**On the band gaps of crystals that contain zinc**

In this table you will find 14 crystals that contain zinc. I computed their band gaps with rev-vdW-DF2, running CP2K. These values rest on structures that had already been relaxed, using r2SCAN rather than the present method. One column differs from the others: the mean atomic mass is given by the formula, not by the calculations.

| crystal | band gap (eV) | mean atomic mass (u) |
|---|---|---|
| TiZnO3 (R-3) | 3.063 | 32.2 |
| ZnAl2SiN4 (Pm) | 2.596 | 25.4 |
| HfZnAl2N4 (Pm) | 2.502 | 44.2 |
| ZnS (zinc blende) | 1.973 | 48.7 |
| ZnAl2GeN4 (Pm) | 1.617 | 31.0 |
| Zn2Cd2SeS3 (P3m1) | 1.035 | 66.3 |
| ZnAl2SnN4 (Pm) | 1.003 | 36.8 |
| Zn5TeSeS3 (Imm2) | 0.986 | 63.0 |
| Zn3Te2Se (P3m1) | 0.419 | 88.4 |
| ZnAu2SnSe4 (I-42m) | 0.000 | 111.7 |
| Zn2Hg2TeSe2S (P3m1) | 0.000 | 106.2 |
| ZnAu2SnS4 (I-42m) | 0.000 | 88.3 |
| ZnAu2SnTe4 (I-42m) | 0.000 | 136.1 |
| SrZn2Sb2 (P-3m1) | 0.000 | 92.4 |

Splitting the table into the 3 crystals that contain gold and the rest, I find mean values of band gap of 0.000 eV and 1.381 eV. Where the band gap is larger, the mean atomic mass is mostly lower. I would point to HfZnAl2N4 and ZnAl2GeN4 as a case that goes against this. Although HfZnAl2N4 has the larger band gap (2.502 eV, compared with 1.617 eV), its mean atomic mass (44.2 u) is higher than that of ZnAl2GeN4 (31.0 u).